# How crystals that contain nitrogen compare: minimum direct gaps

Here are 9 crystals that contain nitrogen with their minimum direct gaps. None of these numbers were measured. They come from LDA calculations run in GPAW 26.7.0. A separate method, r2SCAN+D3(BJ), was used earlier to relax the crystal structures. The mean atomic mass is simply worked out from the chemical formula, not from the calculations.

\begin{tabular}{lrr}
\hline
crystal & minimum direct gap (eV) & mean atomic mass (u) \\
\hline
H4C8N (P-1) & 1.5 & 8.8 \\
H6C14SN2OF2 (P-1) & 0.3 & 11.1 \\
AlB6N7 (Fmm2) & 3.5 & 13.6 \\
H2C9S2N2Cl2 (P-1) & 1.3 & 16.1 \\
AlBN2 (Pmm2) & 2.4 & 16.5 \\
SiCN2 (Pmn2\_1) & 2.4 & 17.0 \\
GaB3PN3 (Pmm2) & 1.5 & 21.9 \\
Al4PN3 (P-6m2) & 1.4 & 22.6 \\
AlB4As2N3 (Cm) & 1.3 & 26.2 \\
\hline
\end{tabular}

Does the minimum direct gap follow the mean atomic mass here? Not in any clear way. At the top for minimum direct gap stands AlB6N7, with 3.5 eV. At the bottom stands H6C14SN2OF2, with 0.3 eV. Split the table in two. The 3 crystals that contain hydrogen average 1.0 eV in minimum direct gap, the rest 2.1 eV. One caution applies. Some of these crystals exist only on paper, and calculations like these do not reveal which ones can be made.